Point defects in crystals that contain silicon: calculated defect formation energy and density of states near the Fermi level

This memo covers 19 point defects in crystals that contain silicon. For each one the table gives the defect formation energy and density of states near the Fermi level, calculated with PBEsol in GPAW.

| crystal | crystal structure | defect | defect formation energy (eV) | DOS within 0.4 eV of the Fermi level (states/eV per atom) |
|---|---|---|---|---|
| Si4GeC | Imm2 | Si-on-Ge antisite, cell of 30 atoms | -0.418 | 0.09 |
| YRu2Si2 | I4/mmm | Si vacancy, cell of 24 atoms | 4.694 | 0.67 |
| CoNi3Si8 | Pmmm | C interstitial, cell of 25 atoms | 3.992 | 0.23 |
| VSiC2 | P6_3mc | C vacancy (next to 3 Si and 1 V), cell of 31 atoms | 1.803 | 0.55 |
| MoSi4C5 | P3m1 | Mo-on-Si antisite (site 2 of 4), cell of 40 atoms | 3.751 | 0.29 |
| Nb2VSi6 | C222 | Nb vacancy, cell of 35 atoms | 3.803 | 0.36 |
| Mo2SiGe3 | Pmc2_1 | Ge interstitial, cell of 25 atoms | 5.547 | 0.33 |
| Li2Si | R-3m | Li interstitial, cell of 25 atoms | -0.392 | 0.20 |
| W2Si3Ge | Cmmm | Si vacancy (next to 2 Ge, 3 Si and 5 W), cell of 23 atoms | 2.471 | 0.33 |
| Zr3Cu4Si2 | P-62m | Si interstitial, cell of 28 atoms | 2.195 | 0.40 |
| Si6GeC3 | Cm | Si vacancy (site 5 of 6), cell of 29 atoms | 1.209 | 0.15 |
| HfTiSi2 | Pmn2_1 | Hf vacancy, cell of 31 atoms | 3.852 | 0.44 |
| Si4Ge3C | Amm2 | F interstitial, cell of 33 atoms | -3.471 | 0.18 |
| WMoSi4 | Cmmm | Mo-on-W antisite, cell of 36 atoms | -0.463 | 0.12 |
| Ta2NbSi6 | C222 | Ta-on-Nb antisite, cell of 36 atoms | 0.265 | 0.31 |
| CoNiSi4 | P4/mmm | Co-on-Ni antisite, cell of 24 atoms | -0.244 | 0.22 |
| Si2GeC3 | Cm | Si vacancy (site 3 of 4), cell of 35 atoms | 1.661 | 0.24 |
| CaMnSi | P4/nmm | Si vacancy, cell of 23 atoms | 3.241 | 0.81 |
| Si3Sn2C | P3m1 | Si vacancy (next to 4 Si), cell of 23 atoms | 0.646 | 0.27 |

Of all entries, the Ge interstitial in Mo2SiGe3 shows the highest defect formation energy (5.547 eV), while the F interstitial in Si4Ge3C shows the lowest defect formation energy (-3.471 eV). Sorting the table by density of states near the Fermi level puts most crystals in a similar order by defect formation energy, so a higher density of states near the Fermi level usually means a higher defect formation energy. An example against the trend: the C vacancy in VSiC2 has a higher density of states near the Fermi level than the C interstitial in CoNi3Si8, 0.55 states/eV per atom compared with 0.23 states/eV per atom, and still a lower defect formation energy, 1.803 eV compared with 3.992 eV. The defects are neutral, and their energies are for atoms exchanged with the pure elements.